The table lists the formation energy and volume per atom of 13 crystals that contain hafnium. All values were calculated with PBE+D3(BJ) in GPAW.

```json
[
  {"crystal": "Hf3Nb2Te10", "structure": "P-3m1", "formation energy (eV/atom)": -0.6419, "volume per atom (Å³)": 26.708},
  {"crystal": "Zr2HfTeSe5", "structure": "Cm", "formation energy (eV/atom)": -1.2605, "volume per atom (Å³)": 25.030},
  {"crystal": "Hf4TeSe6S", "structure": "P3m1", "formation energy (eV/atom)": -1.3128, "volume per atom (Å³)": 24.715},
  {"crystal": "HfTiTe2Se2", "structure": "Pm", "formation energy (eV/atom)": -0.9839, "volume per atom (Å³)": 24.662},
  {"crystal": "Hf3V2Te4Se6", "structure": "P3m1", "formation energy (eV/atom)": -0.8874, "volume per atom (Å³)": 23.971},
  {"crystal": "HfSnSeS3", "structure": "Cm", "formation energy (eV/atom)": -1.0048, "volume per atom (Å³)": 23.083},
  {"crystal": "HfGeSn3Se5S5", "structure": "P3m1", "formation energy (eV/atom)": -0.6028, "volume per atom (Å³)": 23.022},
  {"crystal": "HfSn2SeS5", "structure": "Cm", "formation energy (eV/atom)": -0.8615, "volume per atom (Å³)": 22.920},
  {"crystal": "Hf3WSe8", "structure": "Pmm2", "formation energy (eV/atom)": -0.9455, "volume per atom (Å³)": 22.886},
  {"crystal": "ZrHf2Se2S4", "structure": "P3m1", "formation energy (eV/atom)": -1.5799, "volume per atom (Å³)": 22.503},
  {"crystal": "Hf2TaSe3S3", "structure": "P3m1", "formation energy (eV/atom)": -1.3105, "volume per atom (Å³)": 21.781},
  {"crystal": "HfTiMo2Te4S4", "structure": "P3m1", "formation energy (eV/atom)": -0.7776, "volume per atom (Å³)": 21.762},
  {"crystal": "HfTiS4", "structure": "P-3m1", "formation energy (eV/atom)": -1.5398, "volume per atom (Å³)": 19.912}
]
```

The formation energy is highest for HfGeSn3Se5S5, at -0.6028 eV/atom. It is lowest for ZrHf2Se2S4, at -1.5799 eV/atom. For these crystals, the volume per atom does not follow the formation energy in any clear way. The mean formation energy is -0.8230 eV/atom for the 3 crystals that contain tin. It is -1.1240 eV/atom for the other crystals.